Table of density, volume per atom, minimum direct gap and effective electron mass for crystals that contain hafnium

Below are PBE values of density, volume per atom, minimum direct gap and effective electron mass for 8 crystals that contain hafnium, all calculated with VASP.

| crystal | structure | density (g/cm³) | volume per atom (Å³) | minimum direct gap (eV) | electron mass (mₑ) |
|---|---|---|---|---|---|
| MgSc6HfO12 | C2 | 3.9 | 14.191 | 4.03 | 0.8 |
| ZrHf2SnO8 | P-42m | 8.5 | 11.311 | 3.85 | 0.8 |
| Hf3SiGe2O12 | P2 | 4.2 | 19.611 | 4.42 | 0.6 |
| HfSiGe2O8 | P2 | 6.8 | 9.759 | 2.77 | 0.4 |
| ZrHfSi2O8 | P2 | 5.5 | 11.422 | 4.01 | 1.7 |
| HfSi3GeSnN8 | Pm | 5.2 | 12.875 | 1.99 | 0.4 |
| Mg2HfTiO6 | P4/mmm | 4.9 | 12.471 | 1.10 | 0.3 |
| Ca3Zr2HfO9 | P-3m1 | 4.9 | 14.176 | 3.58 | 0.6 |

In most cases, the larger the volume per atom, the lower the density. Compared with HfSiGe2O8, ZrHf2SnO8 has a larger volume per atom (11.311 Å³ versus 9.759 Å³) and yet a higher density (8.5 g/cm³ versus 6.8 g/cm³). ZrHf2SnO8 is denser than HfSiGe2O8 even though its volume per atom is larger. The reason is that its atoms are heavier on average, with a mean atomic mass of 57.91 u against 39.99 u. The highest density in the table belongs to ZrHf2SnO8 (8.5 g/cm³), the lowest density to MgSc6HfO12 (3.9 g/cm³). PBE usually gives volumes slightly larger than measured, and so densities slightly too low.